Calculations with optB88-vdW in VASP 6.6.1 gave the lattice parameter a and density of the 7 crystals of space group P2_13 listed here. The mean atomic mass listed for each crystal followed from its formula and was not computed.

| crystal | a (Å) | mean atomic mass (u) | density (g/cm³) |
|---|---|---|---|
| FeSi | 4.461 | 42.0 | 6.278 |
| FeGe | 4.690 | 64.2 | 8.273 |
| RuGe | 4.919 | 86.8 | 9.695 |
| MoGe | 5.018 | 84.3 | 8.862 |
| FePb | 5.357 | 131.5 | 11.366 |
| ZrSeO | 5.863 | 62.1 | 6.135 |
| PbSeO | 6.246 | 100.7 | 8.238 |

Crystals with a higher mean atomic mass tended to have a higher density as well. Not every crystal followed this tendency. PbSeO, with a mean atomic mass of 100.7 u, had a higher mean atomic mass than MoGe (84.3 u), yet its density of 8.238 g/cm³ was lower than the 8.862 g/cm³ of MoGe. The volume per atom was 20.30 Å³ for PbSeO and 15.79 Å³ for MoGe. This difference accounted for PbSeO being the less dense crystal despite its heavier atoms. Of the crystals listed, FePb had the highest density, 11.366 g/cm³, and ZrSeO had the lowest density, 6.135 g/cm³.